## Crystals that contain yttrium: Poisson's ratio, Young's modulus and mean nearest-neighbour distance

The table lists the Poisson's ratio, Young's modulus and mean nearest-neighbour distance of 11 crystals that contain yttrium. All values were calculated with PBE+D3(BJ) in VASP.

| crystal | structure | Poisson's ratio | Young's modulus (GPa) | mean nearest-neighbour distance (Å) |
|---|---|---|---|---|
| LaYI6 | R3 | 0.274 | 14.1 | 3.0400 |
| YTeCl | P6_3mc | 0.272 | 29.4 | 2.8531 |
| LaYGeI2 | P2/m | 0.252 | 39.0 | 3.0415 |
| LaYGeI2 | R3m | 0.248 | 39.5 | 3.0569 |
| Y2GeI2 | C2/m | 0.239 | 41.3 | 2.9733 |
| Y2Se3 | R-3m | 0.272 | 45.5 | 2.7909 |
| Y2Te2S | R-3m | 0.218 | 54.0 | 2.9188 |
| LaYI2O2 | Imma | 0.216 | 56.4 | 2.6430 |
| YIO | P4/nmm | 0.216 | 61.9 | 2.6119 |
| YBiS2O | P4/nmm | 0.305 | 83.7 | 2.4628 |
| YAlO3 | P3m1 | 0.316 | 105.4 | 1.9634 |

The mean nearest-neighbour distance does not tell us much about the Poisson's ratio here.